## Computed volumes per atom of selected crystals that contain scandium

We report calculated volumes per atom for 14 crystals that contain scandium. Calculations used PET-OMat-S in UPET. Mean atomic mass is determined by the formula and was not computed.

\begin{tabular}{lrr}
\hline
crystal & volume per atom (Å³) & mean atomic mass (u) \\
\hline
ScNbPb2O6 (P4/mmm) & 13.89 & 64.83 \\
MgSc2Se4 (spinel) & 25.36 & 61.44 \\
ScZn (CsCl type) & 18.87 & 55.17 \\
ScNbSi2 (Pmc2\_1) & 16.45 & 48.51 \\
ScInO3 (P6\_3/mmc) & 13.22 & 41.55 \\
Sc2TaNbO8 (P2) & 12.01 & 40.98 \\
Sc6InN7 (R-3m) & 11.74 & 34.47 \\
Mg3Sc (Cu3Au type) & 22.97 & 29.47 \\
Sc2SiGeO7 (Cm) & 12.33 & 27.51 \\
Sc3AlN4 (I4/mmm) & 10.89 & 27.23 \\
ScAlN2 (Cm) & 12.32 & 24.99 \\
Sc3Al5N8 (Cm) & 11.99 & 23.86 \\
ScAl7N8 (Cm) & 11.08 & 21.62 \\
ScBN2 (C2/m) & 9.36 & 20.95 \\
\hline
\end{tabular}

The volume per atom of MgSc2Se4, 25.36 Å³, is the maximum of the set. The minimum, 9.36 Å³, belongs to ScBN2. In most cases the mean atomic mass is higher where the volume per atom is larger. For Mg3Sc and ScNbPb2O6 the trend does not hold: Mg3Sc has the larger volume per atom (22.97 Å³, 13.89 Å³ for ScNbPb2O6), and its mean atomic mass of 29.47 u is lower than the 64.83 u of ScNbPb2O6. ScAlN2 and Sc6InN7 also depart from the trend. ScAlN2 has the larger volume per atom (12.32 Å³ against 11.74 Å³), but its mean atomic mass is lower than that of Sc6InN7 (24.99 u against 34.47 u). The 6 crystals that contain nitrogen have a mean volume per atom of 11.23 Å³, against 16.89 Å³ for the remainder.